### Crystals of space group Pm: minimum direct gap and effective electron mass

This table brings together 7 crystals of space group Pm and their minimum direct gap and effective electron mass. The numbers come from r2SCAN+rVV10 calculations run in VASP. The structures used here come from an earlier relaxation with rev-vdW-DF2.

```
crystal      minimum direct gap (eV)  electron mass (mₑ)
Ge2Bi3SbTe8                    0.609               0.110
Sn2BiSb3Te8                    0.298               0.127
Pb4TeSe2S                      0.355               0.148
Ge8Se7S                        1.106               0.244
WMoTe3Se                       0.960               0.528
WMo3O12                        2.605               0.883
Cr3WO12                        1.473               1.747
```

If you sort the crystals by minimum direct gap, the effective electron mass generally climbs along with it, if not at every single step. Ge2Bi3SbTe8 goes against this: its minimum direct gap is larger than that of Sn2BiSb3Te8 (0.609 eV against 0.298 eV), yet its effective electron mass is smaller (0.110 mₑ against 0.127 mₑ). If we split the table, the 3 crystals that contain tungsten come to a mean effective electron mass of 1.053 mₑ, against 0.157 mₑ for all others. The effective electron mass ranges from 0.110 mₑ for Ge2Bi3SbTe8 up to 1.747 mₑ for Cr3WO12. These results do not show whether each crystal can be made. Some of them exist only on paper so far.